Crystals of space group P4/mmm: volume per atom and longitudinal speed of sound

We start from a table of 6 crystals of space group P4/mmm. For each one it gives the volume per atom and longitudinal speed of sound, as calculated with r2SCAN in VASP.

```
crystal    volume per atom (Å³)  longitudinal speed of sound (km/s)
SrCaTe2                   35.32                                 3.9
SrCdO2                    15.19                                 5.5
BaSrHf2O6                 14.13                                 6.4
Sr2InSbO6                 13.73                                 6.4
YScN2                     13.17                                 8.6
TiAlN2                     9.03                                10.7
```

Of the crystals in the table, SrCaTe2 has the largest volume per atom, 35.32 Å³, and TiAlN2 the smallest, 9.03 Å³. Here the volume per atom and the longitudinal speed of sound tend to move in opposite directions.